Using GPAW 26.7.0 with LDA, I calculated the maximum atomic spin moment and maximum gap near the Fermi level of 12 point defects in crystals that contain oxygen, and these are the values. The calculations start from structures previously relaxed with r2SCAN.

\begin{tabular}{lrrrr}
\hline
crystal & crystal structure & defect & max. spin moment of an atom (μB) & max. gap near the Fermi level (eV) \\
\hline
WO3 & P4/ncc & 8.33\% N & 0.21 & 0.347 \\
BaSi6N8O & Imm2 & V-doped, cell of 32 atoms & 0.87 & 1.734 \\
CdSb2O6 & P-31m & Mo-doped, cell of 27 atoms & 0.61 & 1.875 \\
LiTaO3 & R3c & 16.7\% N & 0.27 & 1.927 \\
Zr3TiO8 & I-42m & Bi-doped, cell of 24 atoms & 0.15 & 2.223 \\
Ba2ZnWO6 & Fm-3m & Ta-doped, cell of 40 atoms & 0.06 & 2.856 \\
YAlO3 & R32 & 8.33\% N & 0.25 & 2.882 \\
ZrHfGe2O8 & I-4 & F interstitial, cell of 25 atoms & 0.19 & 3.420 \\
K2CO3 & C2/c & 25\% B & 0.19 & 3.520 \\
BaMoO4 & I4\_1/a & Na-doped, cell of 24 atoms & 0.06 & 3.884 \\
Na2MgC2O6 & R-3 & Ga-doped, cell of 44 atoms & 0.09 & 4.352 \\
BPO4 & I-4 & 20\% Zn & 0.11 & 6.189 \\
\hline
\end{tabular}

The maximum gap near the Fermi level ranges from 0.347 eV for WO3 with 8.33% N to 6.189 eV for BPO4 with 20% Zn. As a tendency, the crystals whose maximum gap near the Fermi level is larger have a smaller maximum atomic spin moment. Compared with Ta-doped Ba2ZnWO6, K2CO3 with 25% B has a larger maximum gap near the Fermi level (3.520 eV against 2.856 eV) and still a maximum atomic spin moment that is larger (0.19 μB against 0.06 μB).